## The mean nearest-neighbour distance and density of crystals of two elements

This table gives calculated values of the mean nearest-neighbour distance and density for 7 crystals of two elements. The calculations were carried out with SevenNet-0+D3(BJ) in SevenNet. The mean atomic mass is not a result of the calculations. It follows directly from the chemical formula.

```
crystal               mean atomic mass (u)  mean nearest-neighbour distance (Å)  density (g/cm³)
TaAs (I4_1md)                       127.94                                2.598            12.46
MoO2 (R3m)                           42.65                                2.055             5.97
ZnS (R3m)                            48.72                                2.331             4.14
HfCl4 (P2/c)                         64.06                                2.385             4.01
Sr2Si (antifluorite)                 67.78                                3.256             3.18
Mg2Si (antifluorite)                 25.56                                2.718             2.06
Ca2Si (antifluorite)                 36.08                                3.058             2.04
```

A higher density usually goes together with a smaller mean nearest-neighbour distance in this table. The comparison of TaAs with ZnS runs against this pattern. Although TaAs has a higher density (12.46 g/cm³ versus 4.14 g/cm³), its mean nearest-neighbour distance of 2.598 Å is larger than that of ZnS (2.331 Å). The series Mg2Si 2.06 g/cm³, Ca2Si 2.04 g/cm³, Sr2Si 3.18 g/cm³ differs only in one element, taken from successive rows of the same group, and its density changes direction along the way. The mean density is 2.43 g/cm³ among the 3 crystals that contain silicon and 6.64 g/cm³ among those that do not. The values of density span the interval between Ca2Si, at 2.04 g/cm³, and TaAs, at 12.46 g/cm³.